### The ionisation energy, electron affinity and minimum direct gap of films with (11-20) faces

Using GPAW with r2SCAN+D3(BJ), the ionisation energy, electron affinity and minimum direct gap were calculated for 14 films with (11-20) faces, and the results are gathered in the table. The geometries were taken from an earlier relaxation carried out with PBEsol.

```
crystal,crystal structure,film,ionisation energy (eV),electron affinity (eV),minimum direct gap (eV)
Li3N(11-20),P6/mmm,12.6 Å,3.7,2.68,1.39
GeSiC2(11-20),R3m,"9.5 Å, H-capped",5.0,2.46,2.51
SiGeSn2(11-20),R3m,"4.3 Å, H-capped",5.1,3.05,2.19
Si2Sn(11-20),P3m1,"4.1 Å, H-capped",5.2,2.90,2.27
CdHg2Te3(11-20),P3m1,6.9 Å,5.2,3.87,1.31
AlCuTe2(11-20),P3m1,4.2 Å,5.3,3.34,1.97
Ga3As2P(11-20),P3m1,9.9 Å,5.3,4.23,1.54
GaInAsN(11-20),P3m1,3.6 Å,5.4,3.72,1.66
NaBiSe2(11-20),R3m,9.8 Å,5.4,3.74,1.70
BeSiP2(11-20),R3m,10.8 Å,5.5,5.12,1.09
AlInP2(11-20),R3m,8.0 Å,5.8,4.06,2.04
ZnHgSeS(11-20),P3m1,8.0 Å,5.9,4.20,1.68
AlP(11-20),wurtzite,7.7 Å,6.1,3.95,2.20
CsBrF6(11-20),R-3,11.9 Å,8.4,4.31,4.11
```

Looking down the table, the crystals with a higher ionisation energy mostly show a larger electron affinity as well. AlP(11-20) does not fit this tendency: its ionisation energy is higher than that of Ga3As2P(11-20) (6.1 eV against 5.3 eV), yet its electron affinity is smaller (3.95 eV against 4.23 eV).